Here 12 films with (11-20) faces appear with their surface energy, mean nearest-neighbour distance and work function, each computed with r2SCAN using the unnamed code.

| crystal | crystal structure | film | surface energy (J/m²) | mean nearest-neighbour distance (Å) | work function (eV) |
|---|---|---|---|---|---|
| Re3N(11-20) | P-6m2 | 7.0 Å | 3.92 | 2.17 | 4.8 |
| HfB2(11-20) | P6/mmm | 7.8 Å | 3.74 | 2.00 | 4.3 |
| ZrWC2(11-20) | P-6m2 | 9.3 Å | 3.37 | 2.14 | 3.8 |
| NbMoN2(11-20) | P3m1 | 7.3 Å | 2.74 | 2.09 | 3.9 |
| MoP(11-20) | WC type | 11.2 Å | 2.58 | 2.42 | 4.6 |
| ZrNbN2(11-20) | P-6m2 | 6.1 Å | 2.45 | 2.09 | 3.8 |
| TaNbC2(11-20) | P-6m2 | 5.6 Å | 2.24 | 2.08 | 3.8 |
| Al3Ni2(11-20) | P-3m1 | 8.0 Å | 1.88 | 2.40 | 4.8 |
| Ce2AsN(11-20) | R-3m | 5.6 Å | 1.30 | 2.54 | 2.9 |
| CuAu(11-20) | WC type | 4.3 Å | 1.18 | 2.54 | 5.0 |
| LaAlSi2(11-20) | P-3m1 | 6.2 Å | 0.96 | 2.60 | 3.8 |
| ThPb(11-20) | R-3m | 7.0 Å | 0.95 | 3.31 | 3.2 |

Of all entries, Re3N(11-20) reaches the highest surface energy (3.92 J/m²), while ThPb(11-20) stays at the lowest (0.95 J/m²). Crystals with a higher surface energy mostly have a smaller mean nearest-neighbour distance. Compare Re3N(11-20) with TaNbC2(11-20): Re3N(11-20) has the higher surface energy (3.92 J/m² versus 2.24 J/m²) but the larger mean nearest-neighbour distance (2.17 Å versus 2.08 Å). Nearly equal surface energies, 0.96 J/m² for LaAlSi2(11-20) and 0.95 J/m² for ThPb(11-20), come with mean nearest-neighbour distances that differ clearly, 2.60 Å and 3.31 Å.